Table of calculated formation energy, minimum direct gap and volume per atom: crystals of four elements

Using SIESTA with PBEsol, we calculated the formation energy, minimum direct gap and volume per atom of 7 crystals of four elements. The table summarizes the values. No calculation was needed for the mean atomic mass, since it follows from the formula.

| crystal | formation energy (eV/atom) | minimum direct gap (eV) | volume per atom (Å³) | mean atomic mass (u) |
|---|---|---|---|---|
| K2NaNb3O9 (P3m1) | -2.66 | 2.1 | 12.7 | 34.93 |
| Mg4TeSeS2 (R3m) | -1.20 | 1.3 | 26.5 | 45.99 |
| ScNbCo2Bi2 (R3m) | -0.26 | 1.1 | 18.8 | 112.28 |
| LuAl2BiO6 (P4/mmm) | -2.69 | 2.9 | 10.3 | 53.39 |
| Sr2TaAlO6 (Fm-3m) | -3.29 | 3.6 | 11.8 | 47.92 |
| Sr2ScTaO6 (R-3) | -3.46 | 3.5 | 13.0 | 49.71 |
| Mg4TeSeS2 (P-4m2) | -1.20 | 1.8 | 26.4 | 45.99 |

The volume per atom and the minimum direct gap mostly move in opposite directions. A crystal with a larger volume per atom usually has a smaller minimum direct gap. Compare Mg4TeSeS2 (R3m) and ScNbCo2Bi2: the volume per atom is larger for Mg4TeSeS2 (R3m) (26.5 Å³ as opposed to 18.8 Å³), yet the minimum direct gap of Mg4TeSeS2 (R3m) is larger, at 1.3 eV against 1.1 eV. The largest volume per atom in the table belongs to Mg4TeSeS2 (R3m) (26.5 Å³), and the smallest belongs to LuAl2BiO6 (10.3 Å³).

Not all of these crystals are known to be makeable. Some exist only on paper, and calculations of this kind do not settle the question.